# Films that contain oxygen: surface energy and mean nearest-neighbour distance

We calculated the surface energy and mean nearest-neighbour distance of 16 films that contain oxygen. The method was MACE-MPA-0. The program was MACE 0.3.16. The results are collected in the table below.

\begin{tabular}{lrrrr}
\hline
crystal & crystal structure & film & surface energy (J/m²) & mean nearest-neighbour distance (Å) \\
\hline
BeO(11-20) & wurtzite & 10.8 Å & 1.49 & 1.6105 \\
ScVO4(101) & I4\_1/a & 13.2 Å & 0.60 & 1.8106 \\
Li2CrO3(001) & C2/c & 4.7 Å & 0.98 & 1.8494 \\
GaInCu2O4(10-10) & P-3m1 & 5.4 Å & 0.55 & 1.9021 \\
HfGeO4(100) & Cmmm & 12.9 Å & 0.66 & 1.9238 \\
Cu3AgO2(0001) & R-3m & 6.2 Å & 0.29 & 1.9256 \\
LiScO2(001) & P4\_12\_12 & 9.9 Å & 1.18 & 1.9334 \\
RhIrO4(010) & Cmmm & 12.7 Å & 0.80 & 1.9665 \\
CaMnO3(100) & Pnma & 10.7 Å & 0.93 & 1.9818 \\
RbAlO2(100) & Pna2\_1 & 8.5 Å & 0.68 & 2.0136 \\
ZrHfO4(001) & P2\_1 & 15.6 Å & 2.04 & 2.0718 \\
CdSnO3(11-20) & R3c & 11.1 Å & 1.04 & 2.0863 \\
Mg3ZnO4(110) & P4/mmm & 6.3 Å & 0.75 & 2.1231 \\
SrHfO3(100) & I4/mcm & 11.4 Å & 1.19 & 2.1359 \\
CsInO2(11-20) & P6\_3/mmc & 3.4 Å & 0.12 & 2.2949 \\
NaLaO2(001) & I4\_1/amd & 8.5 Å & 0.53 & 2.3992 \\
\hline
\end{tabular}

Which crystal has the highest surface energy? The answer is ZrHfO4(001), with 2.04 J/m². The lowest surface energy is found for CsInO2(11-20), with 0.12 J/m². Sorting the crystals by mean nearest-neighbour distance does not sort them by surface energy. No clear link between the two appears here.